**Project table of films with (11-20) faces with mean nearest-neighbour distance and surface energy**

For this entry we calculated the mean nearest-neighbour distance and surface energy of 8 films with (11-20) faces, using PET-OMAD-S as implemented in UPET 0.3.1.

| crystal | crystal structure | film | mean nearest-neighbour distance (Å) | surface energy (J/m²) |
|---|---|---|---|---|
| BeGeAs2(11-20) | R3m | 7.6 Å | 2.27 | 0.82 |
| ScAlInN3(11-20) | P3m1 | 7.8 Å | 2.07 | 2.22 |
| CdTe(11-20) | wurtzite | 9.2 Å | 2.76 | 0.22 |
| ZrTiN2(11-20) | R-3m | 6.2 Å | 2.03 | 2.87 |
| Al4GaP5(11-20) | R3m | 7.7 Å | 2.33 | 0.99 |
| HfSiC2(11-20) | R3m | 11.5 Å | 1.94 | 1.36 |
| ZnSiN2(11-20) | R3m | 9.2 Å | 1.76 | 1.15 |
| LuScPt2Bi2(11-20) | R3m | 4.7 Å | 2.64 | 1.05 |

There is a rough trend in the table: a larger mean nearest-neighbour distance mostly comes with a lower surface energy. An exception to watch for is ScAlInN3(11-20). Its mean nearest-neighbour distance of 2.07 Å is above the 1.76 Å of ZnSiN2(11-20), and still its surface energy (2.22 J/m²) is higher than that of ZnSiN2(11-20) (1.15 J/m²).